Substitution energy and maximum gap near the Fermi level of germanium-doped crystals

For 13 germanium-doped crystals we have calculated the substitution energy and maximum gap near the Fermi level with r2SCAN, using the unnamed code, and the results are collected in the following table.

| crystal | crystal structure | defect | substitution energy (eV) | max. gap near the Fermi level (eV) |
|---|---|---|---|---|
| Cs2SiF6 | Fm-3m | Ge-doped, cell of 36 atoms | 3.7 | 7.626 |
| CsPH2O4 | P2_1/m | Ge-doped, cell of 32 atoms | 4.8 | 4.965 |
| Sr2NbAlO6 | Fm-3m | Ge-doped, cell of 40 atoms | 5.7 | 3.498 |
| AlGa2N3 | R3 | Ge-doped, cell of 48 atoms | 3.1 | 2.930 |
| In2Si2O7 | Fd-3m | Ge-doped, cell of 44 atoms | 3.1 | 2.561 |
| Nb2O5 | C2/c | Ge-doped, cell of 28 atoms | 6.6 | 2.003 |
| AlIn3P4 | P-43m | Ge-doped, cell of 32 atoms | 2.4 | 1.215 |
| Al2In2AsP3 | Pmm2 | Ge-doped, cell of 32 atoms | 2.4 | 1.176 |
| AlAgTe2 | I-42d | Ge-doped, cell of 40 atoms | 2.0 | 0.746 |
| CuInS2 | I-42d | Ge-doped, cell of 32 atoms | 2.7 | 0.499 |
| Sc4C3 | I-43d | Ge-doped, cell of 28 atoms | 1.2 | 0.426 |
| ZnCuAgSnSe4 | I-4 | Ge-doped, cell of 32 atoms | 0.4 | 0.353 |
| Cu2HgSiTe4 | I-42m | Ge-doped, cell of 40 atoms | 0.0 | 0.216 |

On the whole, crystals with a larger maximum gap near the Fermi level also tend to have a higher substitution energy, although the trend is not without exceptions. Looking closely, Ge-doped Cs2SiF6 and Ge-doped Nb2O5 do not fit the pattern. The maximum gap near the Fermi level is 7.626 eV for Ge-doped Cs2SiF6 and 2.003 eV for Ge-doped Nb2O5, while the substitution energy is 3.7 eV for Ge-doped Cs2SiF6 and 6.6 eV for Ge-doped Nb2O5, so the substitution energy of Ge-doped Cs2SiF6 is lower.

The defects considered here are neutral, and their energies refer to atoms exchanged with the pure elements.